### A look at films with (100) faces through their density of states near the Fermi level and work function

Here are 11 films with (100) faces, each with its density of states near the Fermi level and work function as calculated by PBEsol. The calculations were run in VASP.

```
crystal	crystal structure	film	DOS within 0.2 eV of the Fermi level (states/eV per atom)	work function (eV)
Na2ZrSn(100)	–	10 Å, Zr at the surface	0.909	3.1
YAlSi(100)	Cmcm	8.0 Å	0.477	3.6
SrNiAgAs2(100)	I-4m2	6.4 Å	0.493	3.9
Hf2ZnIn4(100)	–	10 Å, Zn at the surface	0.762	4.0
CeIr2P2(100)	P4/nmm	4.1 Å	1.141	4.3
WSiGe(100)	Ibam	8.0 Å	0.656	4.5
Ti2CoIrSi4(100)	–	8 Å, Co at the surface	0.654	4.7
Ni2CuSn(100)	Ama2	8.5 Å	0.663	4.8
CoWSi(100)	Pnma	9.0 Å	0.932	4.9
CoNiB2(100)	P2_1/m	11.1 Å	0.593	5.2
IrO2(100)	rutile	13.5 Å	0.709	6.1
```

The work function ranges from 3.1 eV for Na2ZrSn(100) up to 6.1 eV for IrO2(100). There is no evident pattern connecting the density of states near the Fermi level with the work function among these crystals. The 3 crystals that contain iridium have a mean work function of 5.0 eV, while the rest average 4.2 eV.